Debye temperature, effective electron mass, Poisson's ratio and effective hole mass of crystals that contain magnesium: calculated values

Calculations with PBE in VASP provided the Debye temperature, effective electron mass, Poisson's ratio and effective hole mass of the 11 crystals that contain magnesium collected in the following table.

| crystal | structure | elastic Debye temperature (K) | electron mass (mₑ) | Poisson's ratio | hole mass (mₑ) |
|---|---|---|---|---|---|
| MgCd2S3 | P6_3mc | 247 | 0.174 | 0.35 | 0.47 |
| Mg2HgTe2Se | I-4m2 | 174 | 0.091 | 0.34 | 0.24 |
| Mg2CdHgTe3S | Pmm2 | 174 | 0.105 | 0.33 | 0.24 |
| Mg2BeCd2Te5 | R3m | 180 | 0.132 | 0.33 | 0.32 |
| Mg3ZnTeS3 | Amm2 | 290 | 0.224 | 0.33 | 0.36 |
| MgZnSe2 | P6_3mc | 251 | 0.130 | 0.33 | 0.34 |
| MgBeO2 | Cm | 728 | 0.418 | 0.32 | 1.17 |
| Mg2Zn2SiGeO8 | Imm2 | 645 | 0.293 | 0.29 | 1.21 |
| Mg3ZnO4 | R-3m | 727 | 0.328 | 0.25 | 1.12 |
| CaMg2Sb2 | P-3m1 | 280 | 0.297 | 0.23 | 0.21 |
| MgS | rock salt | 562 | 0.343 | 0.22 | 0.50 |

The table shows a tendency for the effective electron mass to decrease as the Poisson's ratio increases, such that crystals with a higher Poisson's ratio mostly have a smaller effective electron mass. One deviation concerns MgCd2S3 and Mg2CdHgTe3S. The Poisson's ratio is higher for MgCd2S3, at 0.35 against 0.33, but the effective electron mass of MgCd2S3, 0.174 mₑ, is larger than that of Mg2CdHgTe3S, 0.105 mₑ. In the comparison of MgBeO2 with CaMg2Sb2, the expected relation is again not observed: MgBeO2 shows the higher Poisson's ratio (0.32 versus 0.23), and yet its effective electron mass of 0.418 mₑ is larger than the value of 0.297 mₑ for CaMg2Sb2.